Calculated volume per atom and band gap of crystals that contain barium

The table below gives the volume per atom and band gap of 9 crystals that contain barium, which I calculated with PW91 in VASP 6.6.1. The mean atomic mass column comes from the formula alone, not from the calculations.

| crystal | structure | mean atomic mass (u) | volume per atom (Å³) | band gap (eV) |
|---|---|---|---|---|
| BaHf2PbO6 | P4/mmm | 79.75 | 14.53 | 3.38 |
| BaHf2SnO6 | P4/mmm | 70.90 | 14.48 | 3.15 |
| Ba3ZrHf2O9 | P-3m1 | 66.95 | 14.94 | 3.37 |
| BaCaHf2O6 | P4/mmm | 63.04 | 14.29 | 3.61 |
| BaRuO3 | cubic perovskite | 57.28 | 13.15 | 0.00 |
| BaNbO3 | cubic perovskite | 55.65 | 13.96 | 0.00 |
| Ba2TiSnO6 | P4/mmm | 53.72 | 13.88 | 1.70 |
| Ba3ZrTi2O9 | P-3m1 | 49.53 | 13.75 | 2.01 |
| Ba2TiSiO6 | Fm-3m | 44.66 | 11.96 | 2.23 |

Of all entries, Ba3ZrHf2O9 shows the largest volume per atom (14.94 Å³) and Ba2TiSiO6 the smallest (11.96 Å³). Where the mean atomic mass is higher, the volume per atom tends to be larger too. BaRuO3 goes against this. Its mean atomic mass is higher than that of Ba2TiSnO6 (57.28 u against 53.72 u), yet its volume per atom is smaller (13.15 Å³ against 13.88 Å³). Averaged over the 4 crystals that contain hafnium, the volume per atom is 14.56 Å³. For the rest it is 13.34 Å³.

Volumes from PW91 are usually slightly larger than measured ones, which makes the densities slightly too low. Calculations of this kind do not show whether all of these crystals can be made, and some of them exist only on paper.